Crystals of four elements and their volume per atom, Poisson's ratio and Young's modulus

We have now calculated the volume per atom, Poisson's ratio and Young's modulus for 11 crystals of four elements, using PET-OMat-S in UPET, and the results are collected in the table.

| crystal | volume per atom (Å³) | Poisson's ratio | Young's modulus (GPa) |
|---|---|---|---|
| Mg2Cd3TeSe4 (Cm) | 30.0 | 0.3402 | 40 |
| MgCdHgSe3 (P3m1) | 29.2 | 0.3471 | 40 |
| AlIn5As4P2 (Pmm2) | 27.4 | 0.2709 | 74 |
| GaIn2AsP2 (Cc) | 25.4 | 0.2585 | 85 |
| Zn2Cd3SeS4 (R3m) | 24.4 | 0.3304 | 56 |
| VZnCu2S4 (I-4) | 18.8 | 0.3612 | 64 |
| ZrWSi2Ge2 (C2) | 15.9 | 0.2170 | 252 |
| Co2PdIrGe4 (Pm) | 14.9 | 0.3293 | 147 |
| ScTaMnCo (P4mm) | 14.8 | 0.3010 | 183 |
| ScAlSb2O6 (C2/m) | 12.9 | 0.2540 | 173 |
| Sc2AlInN4 (P2/m) | 11.2 | 0.2556 | 285 |

Where the Young's modulus is higher, the Poisson's ratio is usually lower. The trend does not hold for VZnCu2S4 compared with Mg2Cd3TeSe4. With 64 GPa against 40 GPa, VZnCu2S4 has the higher Young's modulus, but its Poisson's ratio of 0.3612 is higher than that of Mg2Cd3TeSe4, which is 0.3402. The Poisson's ratio is highest for VZnCu2S4 and lowest for ZrWSi2Ge2, with values of 0.3612 and 0.2170. The mean Poisson's ratio is 0.3392 among the 3 crystals that contain selenium and 0.2809 among those that don't.